Below are change in volume per atom, maximum gap near the Fermi level and distance to the site's neighbours for 12 point defects in crystals that contain aluminium, as obtained from calculations with PBEsol in VASP.

| crystal | crystal structure | defect | change in volume (%) | max. gap near the Fermi level (eV) | mean distance to neighbours (Å) |
|---|---|---|---|---|---|
| Al5InSb6 | Pm | 16.7% Sn | 0.130 | 0.473 | 2.70 |
| AlIn3As2P2 | Pmm2 | 16.7% Hg | −0.412 | 0.310 | 2.57 |
| AlIn3As4 | P-43m | Si-doped, cell of 32 atoms | −0.132 | 0.215 | 2.53 |
| Al3Ga3Sb2P4 | Pmm2 | As-doped, cell of 24 atoms | −1.866 | 0.679 | 2.47 |
| Al2GaSb3 | I-4m2 | Si-doped, cell of 30 atoms | −1.721 | 0.672 | 2.45 |
| Al2GaIn2P5 | R3m | Si-doped, cell of 30 atoms | 0.558 | 1.071 | 2.42 |
| AlGa2As2P | P3m1 | 12.5% Si | −0.018 | 0.874 | 2.40 |
| Al2O3 | R-3c | Sb-doped, cell of 40 atoms | 4.148 | 3.206 | 2.20 |
| Al2GaIn5N8 | Cm | 20% Ge | −2.332 | 0.455 | 1.97 |
| AlN | wurtzite | 12.5% O | 1.765 | 3.375 | 1.94 |
| GaAlN2 | P-4m2 | 12.5% Ge | 0.362 | 2.678 | 1.89 |
| Al2CS | P3m1 | Si-doped, cell of 36 atoms | −0.477 | 1.589 | 1.79 |

- AlN with 12.5% O has the largest maximum gap near the Fermi level, at 3.375 eV. Si-doped AlIn3As4 has the smallest, at 0.215 eV.
- The data show a tendency for distance to the site's neighbours to decrease as maximum gap near the Fermi level increases: entries with a larger maximum gap near the Fermi level mostly have a smaller distance to the site's neighbours.
- As-doped Al3Ga3Sb2P4 and Al2GaIn5N8 with 20% Ge do not follow this tendency. As-doped Al3Ga3Sb2P4 has the larger maximum gap near the Fermi level (0.679 eV against 0.455 eV), but its distance to the site's neighbours is larger (2.47 Å against 1.97 Å).
- A second exception is Al5InSb6 with 16.7% Sn against Si-doped AlIn3As4: the maximum gap near the Fermi level of Al5InSb6 with 16.7% Sn is larger (0.473 eV against 0.215 eV), yet its distance to the site's neighbours is larger (2.70 Å against 2.53 Å).